Listed: 9 films that contain nitrogen, with their density of states near the Fermi level and work function from WC calculations in SIESTA 5.4.2. All structures were first relaxed with PBEsol.

| crystal | crystal structure | film | DOS within 0.2 eV of the Fermi level (states/eV per atom) | work function (eV) |
|---|---|---|---|---|
| TaWN2(100) | Pmn2_1 | 7.6 Å | 0.4 | 3.61 |
| Mo2N(10-11) | R-3m | 9.8 Å | 0.7 | 3.70 |
| Ti4CN3(110) | P4/mmm | 4.2 Å | 0.5 | 2.87 |
| NbVN2(11-20) | P3m1 | 9.2 Å | 0.7 | 3.67 |
| TaNbN2(10-10) | P-3m1 | 7.5 Å | 0.5 | 4.03 |
| Ti3CN2(001) | Immm | 18.0 Å | 0.4 | 2.66 |
| TaMo3N4(10-10) | P-3m1 | 4.9 Å | 0.5 | 4.25 |
| ZrN(10-10) | NiAs type | 11.0 Å | 0.4 | 2.69 |
| Ru2N(11-20) | R-3m | 5.4 Å | 0.8 | 5.51 |

Crystals with a larger work function mostly have a higher density of states near the Fermi level as well. This does not hold for TaMo3N4(10-10) and NbVN2(11-20). The work function of TaMo3N4(10-10), 4.25 eV, exceeds the 3.67 eV of NbVN2(11-20), but the density of states near the Fermi level of TaMo3N4(10-10) is lower: 0.5 states/eV per atom against 0.7 states/eV per atom.